### Results for antimony-doped crystals: distance to the site's neighbours, substitution energy and change in volume per atom

The table lists the distance to the site's neighbours, substitution energy and change in volume per atom of 8 antimony-doped crystals. I calculated all values with SevenNet-0+D3(BJ) in SevenNet.

```
crystal      crystal structure                      defect  mean distance to neighbours (Å)  substitution energy (eV)  change in volume (%)
ZrHf2Se3S3                P3m1  Sb-doped, cell of 36 atoms                            2.901                      2.84                   3.6
WMoTeS3                   P3m1  Sb-doped, cell of 36 atoms                            2.797                      2.23                   2.8
WTeSe                   P6_3mc  Sb-doped, cell of 24 atoms                            2.714                      1.06                   0.8
GaAs               zinc blende  Sb-doped, cell of 32 atoms                            2.674                      1.29                   1.5
GaIn3Te2Se2               P3m1  Sb-doped, cell of 32 atoms                            2.664                      0.77                   1.3
Ga4TeSeS2                 P3m1  Sb-doped, cell of 32 atoms                            2.616                      0.76                  -0.9
GaInTeSe                  P3m1  Sb-doped, cell of 32 atoms                            2.610                      0.72                   0.1
SnS2                 CdI2 type  Sb-doped, cell of 27 atoms                            2.575                      0.78                   0.0
```

The change in volume per atom and the distance to the site's neighbours tend to move together in this set: crystals with a larger change in volume per atom usually have a larger distance to the site's neighbours. Against this trend, Sb-doped GaAs has a distance to the site's neighbours of 2.674 Å, which is smaller than the 2.714 Å of Sb-doped WTeSe, although its change in volume per atom of 1.5 % is larger than the 0.8 % of Sb-doped WTeSe. Crystals that contain gallium (4 of them) average 2.641 Å in distance to the site's neighbours, while the others average 2.747 Å.

All defects here are neutral. Their energies refer to atoms exchanged with the pure elements.